### Density of states near the Fermi level and maximum atomic spin moment of point defects in crystals that contain lithium from calculation

Here you find 15 point defects in crystals that contain lithium with their density of states near the Fermi level and maximum atomic spin moment, each calculated with PBEsol in VASP 6.6.1.

| crystal | crystal structure | defect | DOS within 0.4 eV of the Fermi level (states/eV per atom) | max. spin moment of an atom (μB) |
|---|---|---|---|---|
| LiCo2 | P6_3/mmc | 12.5% Ni | 1.0 | 1.61 |
| Li3LaMn2 | P6/mmm | Lu-doped, cell of 36 atoms | 0.8 | 3.44 |
| LiFeP | P4/nmm | 25% Cr | 0.7 | 0.54 |
| Li2Fe2AsP | Cmm2 | Fe-on-P antisite, +1% biaxial strain in the (110) plane, cell of 24 atoms | 0.6 | 2.68 |
| LiCo2O4 | Imma | Na-doped, cell of 28 atoms | 0.6 | 2.50 |
| LiCoAs | P4/nmm | C interstitial, cell of 25 atoms | 0.6 | 0.12 |
| LiVO2 | P4/mmm | Pd-doped, cell of 32 atoms | 0.6 | 1.45 |
| LiFeO2 | I4_1/amd | Co-doped, cell of 32 atoms | 0.6 | 3.58 |
| Li2FeCl4 | Cmmm | Cl-on-Li antisite, cell of 28 atoms | 0.4 | 3.68 |
| Li3In | Fm-3m | Mn-doped, cell of 32 atoms | 0.4 | 3.76 |
| Li2FeNiO4 | I-4m2 | Ni vacancy, cell of 31 atoms | 0.4 | 2.78 |
| Li3FeN2 | Ibam | Fe vacancy, cell of 23 atoms | 0.3 | 1.38 |
| Li2GaAu | F-43m | Mn-doped, cell of 32 atoms | 0.3 | 3.55 |
| LiInO | P4/mmm | 12.5% Co | 0.3 | 1.17 |
| LiMnAs | P4/nmm | Cu-doped, cell of 24 atoms | 0.2 | 3.45 |

This set of crystals shows no clear link between density of states near the Fermi level and maximum atomic spin moment. Split the table into the 3 crystals that contain cobalt and the rest. The mean maximum atomic spin moment is 1.41 μB in the first group and 2.62 μB in the second.